### Crystals that contain mercury: calculated volume per atom and band gap

For each of the 9 crystals that contain mercury below, the volume per atom and band gap were calculated with r2SCAN, using the unnamed plane-wave code.

| crystal | volume per atom (Å³) | band gap (eV) |
|---|---|---|
| Cd2HgSe2S (I-4m2) | 27.87 | 0.504 |
| ZnHgTeSe (P3m1) | 28.91 | 0.000 |
| CdHgS2 (R3m) | 25.71 | 0.511 |
| GaCuHg2Se4 (I-4) | 25.38 | 0.000 |
| Mg4ZnHgSe2S4 (Cm) | 23.78 | 2.018 |
| HgSn2Pb3Te6 (C2/m) | 32.86 | 0.000 |
| ZnCdHgTe3 (P3m1) | 33.05 | 0.488 |
| Li2HgSiSe4 (Ama2) | 24.44 | 1.510 |
| Zn3HgSeS3 (R3m) | 21.81 | 1.464 |

Where the band gap is larger, the volume per atom is usually smaller, although the relation is not strict. The tendency does not hold for Cd2HgSe2S and GaCuHg2Se4. Although Cd2HgSe2S has a larger band gap (0.504 eV, against 0.000 eV for GaCuHg2Se4), its volume per atom of 27.87 Å³ is larger than the 25.38 Å³ of GaCuHg2Se4. ZnCdHgTe3 and ZnHgTeSe also run against the trend: ZnCdHgTe3 has the larger band gap (0.488 eV against 0.000 eV), yet its volume per atom of 33.05 Å³ is larger than that of ZnHgTeSe (28.91 Å³).

Not all of these crystals need be possible to make. Calculations like these do not decide that, and some exist only on paper.